The table lists the maximum atomic spin moment, gap between filled and empty levels, distance to the site's neighbours and change in volume per atom of 10 point defects in crystals that contain hafnium, calculated with PBEsol in the unnamed plane-wave code.

| crystal | crystal structure | defect | max. spin moment of an atom (μB) | gap between filled and empty levels (eV) | mean distance to neighbours (Å) | change in volume (%) |
|---|---|---|---|---|---|---|
| BaHfSO2 | P4mm | Fe-doped, cell of 40 atoms | 2.739 | 0.60 | 1.9224 | -1.37 |
| HfTiPb2O6 | Pmm2 | V-doped, cell of 40 atoms | 0.632 | 0.46 | 1.9117 | -0.05 |
| HfGe2N4 | Cc | C-doped, cell of 28 atoms | 0.317 | 0.28 | 1.9549 | 0.97 |
| La2MgHfO6 | P2_1/c | 8.33% N | 0.621 | 0.27 | 2.3148 | 0.93 |
| MgHfTiO5 | Amm2 | Ta-doped, cell of 48 atoms | 0.239 | 0.14 | 1.9907 | -0.25 |
| HfO2 | P4_2/nmc | 25% V | 0.773 | 0.00 | 1.8138 | -1.82 |
| Mg2HfSiO6 | R3 | Ga-doped, cell of 40 atoms | 0.080 | 0.00 | 2.0188 | -1.04 |
| HfSiO4 | I4_1/amd | K-doped, cell of 48 atoms | 0.152 | 0.00 | 2.4582 | 3.54 |
| HfTiO4 | P2_1 | 12.5% Nb | 0.129 | 0.00 | 2.0525 | 0.83 |
| ZrHfGeSnO8 | I-4 | Al-doped, cell of 48 atoms | 0.096 | 0.00 | 1.8357 | -1.19 |

On the whole, the gap between filled and empty levels and the maximum atomic spin moment rise together, with a larger gap between filled and empty levels mostly matching a larger maximum atomic spin moment. A departure from this pattern appears for C-doped HfGe2N4 and HfO2 with 25% V. The gap between filled and empty levels is larger for C-doped HfGe2N4 (0.28 eV) than for HfO2 with 25% V (0.00 eV), yet the maximum atomic spin moment is smaller for C-doped HfGe2N4 (0.317 μB) than for HfO2 with 25% V (0.773 μB).